### Table of densities of states near the Fermi level for crystals of space group P3m1

This table contains 9 crystals of space group P3m1 with their densities of states near the Fermi level, calculated with LDA in FLEUR MaX-R8.1. Structure relaxation was carried out with r2SCAN+D3(BJ) prior to the calculations reported here. The column for mean atomic mass is computed from the formula alone.

```
crystal,mean atomic mass (u),DOS within 0.2 eV of the Fermi level (states/eV per atom)
TiSeS,52.97,0.269
TaWMoS6,72.57,0.267
Hf2SnTeS5,84.84,0.142
Hg2SnPbO5,89.68,0.174
GeTeSe,93.07,0.578
TaNbTe2Se2,114.50,0.946
NbWTe2Se2,114.98,0.564
PtTeS,118.25,0.275
ReWTe2Se2,130.53,0.620
```

- The largest value of density of states near the Fermi level belongs to TaNbTe2Se2 (0.946 states/eV per atom), the smallest to Hf2SnTeS5 (0.142 states/eV per atom).
- In most cases, the higher the density of states near the Fermi level, the higher the mean atomic mass.
- One exception: density of states near the Fermi level is 0.269 states/eV per atom for TiSeS and 0.142 states/eV per atom for Hf2SnTeS5, while mean atomic mass is 52.97 u for TiSeS and 84.84 u for Hf2SnTeS5, so the mean atomic mass of TiSeS is lower despite its higher density of states near the Fermi level.
- For the 5 entries that contain selenium, the mean density of states near the Fermi level is 0.595 states/eV per atom. It is 0.214 states/eV per atom for all other entries.